# Crystals that contain thorium and their net spin moment per atom, density of states near the Fermi level and degree of spin polarisation near the Fermi level

Here we have 6 crystals that contain thorium, and for each one the table lists the net spin moment per atom, density of states near the Fermi level and degree of spin polarisation near the Fermi level, which we calculated with r2SCAN in the unnamed plane-wave code. Before these calculations, the crystal structures had already been relaxed with PBEsol.

```
crystal   structure  net moment per atom (μB)  DOS within 0.2 eV of the Fermi level (states/eV per atom)  degree of spin polarisation (%)
ThCo5        P6/mmm                      1.14                                                        1.1                               77
ThCrSe3        Cmcm                      0.76                                                        0.4                               69
ThNi5        P6/mmm                      0.23                                                        0.8                               51
ThCo2Si2     I4/mmm                      0.25                                                        0.6                               22
ThMnSe3        Cmcm                      1.00                                                        0.0                                7
ThCo2As2     P4/nmm                      0.13                                                        0.4                                6
```

Among these crystals, ThCo5 has the highest density of states near the Fermi level, 1.1 states/eV per atom, while ThMnSe3 has the lowest, 0.0 states/eV per atom. There's a tendency here. Where the density of states near the Fermi level is higher, the degree of spin polarisation near the Fermi level is usually higher as well. Not every crystal fits, though. ThCo2Si2 has a density of states near the Fermi level of 0.6 states/eV per atom against 0.4 states/eV per atom for ThCrSe3, but its degree of spin polarisation near the Fermi level, at 22 %, is lower than the 69 % of ThCrSe3.